The table lists volume per atom, density, Fermi velocity and density of states near the Fermi level for 8 crystals that contain carbon, calculated with AM05 in VASP 6.6.1.

```
crystal            volume per atom (Å³)  density (g/cm³)  mean Fermi velocity (×10⁵ m/s)  DOS within 0.2 eV of the Fermi level (states/eV per atom)
TaVSiC (R3m)                       12.6             8.99                             3.5                                                        0.9
NbVCN (P3m1)                        9.6             7.35                             3.7                                                        0.5
NbSiC2 (R3m)                       12.2             4.93                             3.4                                                        0.5
Mo2C (CdI2 type)                   12.2             9.27                             6.4                                                        0.5
TaC (zinc blende)                  13.7            11.68                             7.0                                                        0.4
TaNbC2 (R-3m)                      11.0            11.22                             7.5                                                        0.3
SnGeSiC (Pmm2)                     18.0             5.33                             8.0                                                        0.3
ZrInCN (P4/mmm)                    12.8             7.52                             7.5                                                        0.2
```

The density ranges from 4.93 g/cm³ for NbSiC2 up to 11.68 g/cm³ for TaC. In this table, the density and the Fermi velocity are not related in any clear way. The 3 crystals that contain tantalum have a mean density of 10.63 g/cm³. The others average 6.88 g/cm³. These results do not show that each crystal can be made. Some of them exist only on paper.